For 13 crystals that contain magnesium, the transverse speed of sound and density were calculated with PET-OMat-S, using UPET 0.3.1, and the results are collected in the following table.

```
crystal        structure  transverse speed of sound (km/s)  density (g/cm³)
MgSiP2             I-42d                              3.85             2.24
Mg3ZnSi2           Pn-3m                              3.81             2.64
MgO          zinc blende                              4.40             2.72
Mg6SbAs3            R-3m                              2.89             3.24
MgMnO2                Cm                              3.24             3.49
Mg3HgSe2S2          Cmm2                              2.01             3.98
Mg3Te2Se            C222                              2.03             4.01
MgMnTe2            P-4m2                              1.64             4.18
Mg3Zn2CdTe6         P31m                              1.81             4.52
MgCd3HgS5            R3m                              1.94             4.67
MgHgTeSe            P3m1                              1.57             5.61
MgCu2             P6/mmm                              2.36             5.79
MgFePd              Imma                              2.61             6.49
```

On the whole, the crystals with the higher transverse speed of sound are those with the lower density. Compare MgFePd with MgMnTe2. The transverse speed of sound is higher for MgFePd (2.61 km/s, against 1.64 km/s), while the density of MgFePd is higher (6.49 g/cm³, against 4.18 g/cm³). A mean transverse speed of sound of 1.76 km/s is found for the 4 crystals that contain tellurium, compared with 3.01 km/s for the rest.